Calculated mean nearest-neighbour distance and minimum optical phonon frequency for crystals of space group Pmm2

For 17 crystals of space group Pmm2, the table gives the mean nearest-neighbour distance and minimum optical phonon frequency as calculated in SevenNet 0.13.0 at the SevenNet-0 level. Unlike the other columns, the mean atomic mass is fixed by the formula alone.

| crystal | mean nearest-neighbour distance (Å) | min. optical phonon at Γ (cm⁻¹) | mean atomic mass (u) |
|---|---|---|---|
| CuPtMo2 | 2.653 | 51 | 113 |
| Ge8Te3Se3S2 | 2.606 | −142 | 79 |
| Ta2S5 | 2.339 | −80 | 75 |
| Ni3Ir | 2.522 | 94 | 92 |
| BaSn2PbO6 | 2.208 | 40 | 68 |
| Fe2CoNi | 2.511 | 70 | 57 |
| Cd2Hg2Te3Se | 2.799 | 23 | 136 |
| TaW2MoC4 | 2.207 | 72 | 87 |
| ZrTiSiGe | 2.690 | 56 | 60 |
| PdPtTeSe | 2.505 | 53 | 127 |
| Co7PtSi4 | 2.318 | −98 | 60 |
| BaPd2BiSb | 2.923 | −35 | 136 |
| LiAlPb2O6 | 2.018 | −190 | 54 |
| Ta3NbSe10 | 2.494 | −29 | 102 |
| KGaSO | 2.196 | 60 | 39 |
| HgPbSeS | 2.705 | 11 | 130 |
| NiPtMo2 | 2.699 | 70 | 111 |

The minimum optical phonon frequency ranges from −190 cm⁻¹ for LiAlPb2O6 to 94 cm⁻¹ for Ni3Ir. In this table the mean nearest-neighbour distance and the minimum optical phonon frequency show no clear relation. The 3 crystals that contain nickel have a mean minimum optical phonon frequency of 78 cm⁻¹, the others a mean of −15 cm⁻¹.

A negative frequency in the table stands for an imaginary frequency. It means that the structure is not stable in this form.